## Point defects in crystals that contain ruthenium and their substitution energy, distance to the site's neighbours and change in volume per atom

This page gathers substitution energy, distance to the site's neighbours and change in volume per atom for 10 point defects in crystals that contain ruthenium. None of these numbers are measured. They come from PET-OMAD-S calculations run in UPET 0.3.1.

| crystal | crystal structure | defect | substitution energy (eV) | mean distance to neighbours (Å) | change in volume (%) |
|---|---|---|---|---|---|
| RuP3 | P-1 | Te-doped, cell of 48 atoms | 2.34 | 2.4577 | 1.8 |
| VRuCN | P3m1 | W-doped, cell of 32 atoms | 1.25 | 2.0664 | 1.4 |
| TiNbAl2Ru4 | R-3m | Sn-doped, cell of 32 atoms | 0.88 | 2.6490 | 0.3 |
| RuSi | P2_13 | Ga-doped, cell of 32 atoms | 0.86 | 2.7180 | 0.4 |
| Ni2Ir3RuSi3 | P3m1 | Al-doped, cell of 36 atoms | 0.76 | 2.6180 | 0.6 |
| Al4CuRu | R-3m | In-doped, cell of 24 atoms | 0.71 | 2.8139 | 1.4 |
| Pt3Ru2 | R-3m | Au-doped, cell of 35 atoms | 0.33 | 2.7847 | 0.4 |
| RuBiO3 | R3c | Cd-doped, cell of 30 atoms | 0.25 | 2.4566 | −0.7 |
| Ga4CuRu | Pmmm | Ir-doped, cell of 24 atoms | −0.45 | 2.5738 | −0.1 |
| RuGe | P2_13 | P-doped, cell of 32 atoms | −0.58 | 2.7642 | −0.2 |

Among these crystals, Te-doped RuP3 has the highest substitution energy (2.34 eV) and P-doped RuGe the lowest (−0.58 eV). On the whole, a higher substitution energy goes with a larger change in volume per atom in this table. Expect some exceptions. The tendency does not hold for Sn-doped TiNbAl2Ru4 and In-doped Al4CuRu. The substitution energy of Sn-doped TiNbAl2Ru4 is 0.88 eV and that of In-doped Al4CuRu is 0.71 eV, but the change in volume per atom of Sn-doped TiNbAl2Ru4 (0.3 %) is smaller than that of In-doped Al4CuRu (1.4 %).

We consider neutral defects only, with energies for atoms exchanged with the pure elements.